## Crystals that contain niobium: volume per atom, shear modulus and elastic constant C13

Each row is one of 10 crystals that contain niobium. The volume per atom, shear modulus and elastic constant C13 come from calculations with SevenNet-l3i5. The program was SevenNet.

| crystal | volume per atom (Å³) | shear modulus (GPa) | C13 (GPa) |
|---|---|---|---|
| Li2NbVO6 (P4/m) | 10.89 | 85.88 | 62 |
| NbCu2BiO6 (R-3) | 13.07 | 32.05 | 92 |
| Nb2C (CdI2 type) | 14.31 | 77.13 | 154 |
| NbMoN (P3m1) | 13.05 | 57.45 | 208 |
| KNb2BiO6 (P4/mmm) | 13.58 | 37.17 | 84 |
| Sr3Hf2NbO9 (P4/mmm) | 14.05 | 80.63 | 86 |
| NbAlWC (P-6m2) | 14.20 | 67.26 | 135 |
| BaSrNb2O6 (P4/mmm) | 14.02 | 72.64 | 93 |
| HfNbPb2O6 (I4/m) | 14.03 | 49.02 | 111 |
| Ta2Nb2CN3 (P-6m2) | 11.15 | 119.70 | 278 |

The elastic constant C13 says little about the shear modulus here. The two do not follow each other in any clear way. The mean shear modulus is 88.03 GPa for the 3 crystals that contain carbon, and 59.26 GPa for the rest.

The shear modulus ranges from 32.05 GPa for NbCu2BiO6 to 119.70 GPa for Ta2Nb2CN3. Compare NbCu2BiO6 and BaSrNb2O6. The elastic constant C13 is nearly equal, 92 GPa against 93 GPa, but the shear modulus is not: 32.05 GPa for NbCu2BiO6, 72.64 GPa for BaSrNb2O6.